A table of electron affinity and minimum direct gap for films that contain chlorine

We calculated the electron affinity and minimum direct gap of 10 films that contain chlorine with LDA, using GPAW 26.7.0. The results are shown in the table below. Before these calculations, the crystal structures had been relaxed with PBE.

```
crystal         crystal structure    film  electron affinity (eV)  minimum direct gap (eV)
Rb5H4Cl(001)               I4/mmm  12.4 Å                     1.3                    2.542
Cd2AsCl(11-20)               P3m1   9.0 Å                     4.8                    0.647
BaCl2(111)               fluorite   8.5 Å                     2.2                    5.190
Rb2TiCl6(111)               Fm-3m  11.8 Å                     4.8                    2.156
BiSeCl(010)                  Pnma   8.3 Å                     4.2                    1.983
CuCl(11-20)              wurtzite   7.7 Å                     4.0                    1.371
InAuAsCl(100)              Pmn2_1   8.1 Å                     5.2                    0.753
KNaCl2(11-20)                R-3m   4.3 Å                     2.0                    4.459
RbLaCl4(11-20)               R-3m  10.2 Å                     3.2                    3.850
BaClF(100)                 P4/nmm   6.6 Å                     1.5                    4.718
```

Of all the crystals in the table, BaCl2(111) has the largest minimum direct gap, at 5.190 eV, and Cd2AsCl(11-20) has the smallest minimum direct gap, at 0.647 eV. As a rule, crystals with a larger electron affinity have a smaller minimum direct gap, though the rule does not hold in every case. One exception is given by BaCl2(111) and Rb5H4Cl(001), with values of electron affinity of 2.2 eV and 1.3 eV and values of minimum direct gap of 5.190 eV and 2.542 eV. Here the crystal with the larger electron affinity, BaCl2(111), has the larger minimum direct gap.